Elastic constant C11, band gap and density for a set of crystals of space group P-4m2

This table covers 12 crystals of space group P-4m2. For each, it gives the elastic constant C11, band gap and density, calculated with r2SCAN in VASP 6.6.1.

<table>
<tr><th>crystal</th><th>C11 (GPa)</th><th>band gap (eV)</th><th>density (g/cm³)</th></tr>
<tr><td>In4Sb3As</td><td>89.2</td><td>0.0</td><td>5.574</td></tr>
<tr><td>GaBSb2</td><td>142.4</td><td>0.0</td><td>5.798</td></tr>
<tr><td>Hg4Te3Se</td><td>65.0</td><td>0.0</td><td>7.703</td></tr>
<tr><td>In2BiP</td><td>82.9</td><td>0.0</td><td>6.161</td></tr>
<tr><td>TlCuTe2</td><td>69.4</td><td>0.0</td><td>6.887</td></tr>
<tr><td>In2PN</td><td>162.9</td><td>0.0</td><td>5.629</td></tr>
<tr><td>GaBP2</td><td>247.1</td><td>0.7</td><td>3.780</td></tr>
<tr><td>GaBAs2</td><td>204.8</td><td>0.8</td><td>5.322</td></tr>
<tr><td>AgGaS2</td><td>112.9</td><td>1.1</td><td>4.687</td></tr>
<tr><td>Al2GaInP4</td><td>159.3</td><td>1.9</td><td>3.478</td></tr>
<tr><td>La2O3</td><td>166.4</td><td>2.5</td><td>5.805</td></tr>
<tr><td>GaBN2</td><td>535.1</td><td>3.6</td><td>5.348</td></tr>
</table>

In most cases, a higher elastic constant C11 goes with a larger band gap. Compare In2PN with AgGaS2. The elastic constant C11 of In2PN is higher, at 162.9 GPa against 112.9 GPa. But its band gap is smaller, at 0.0 eV against 1.1 eV. On average, the elastic constant C11 is 282.4 GPa for the 4 crystals that contain boron. For the rest, it is 113.5 GPa. The highest elastic constant C11 in the table belongs to GaBN2 (535.1 GPa). The lowest elastic constant C11 belongs to Hg4Te3Se (65.0 GPa).